### Crystals of two elements, calculated mean nearest-neighbour distance and density of states near the Fermi level

The 7 crystals of two elements in the table come with their mean nearest-neighbour distance and density of states near the Fermi level. These are revPBE+D3(BJ) results from VASP.

| crystal | structure | mean nearest-neighbour distance (Å) | DOS within 0.2 eV of the Fermi level (states/eV per atom) |
|---|---|---|---|
| NaAu2 | cubic Laves | 2.907 | 0.2 |
| Ge3Pb | P3m1 | 2.574 | 0.2 |
| SnC | Pnnm | 1.869 | 0.1 |
| NaIn2 | cubic Laves | 3.232 | 0.5 |
| TlBi | CsCl type | 3.371 | 0.6 |
| NaAg2 | cubic Laves | 2.921 | 0.3 |
| InTe | rock salt | 3.075 | 0.5 |

The density of states near the Fermi level tends to follow the mean nearest-neighbour distance. Higher values of one mostly come with higher values of the other. Of all entries, TlBi has the largest mean nearest-neighbour distance, 3.371 Å. SnC has the smallest one, 1.869 Å.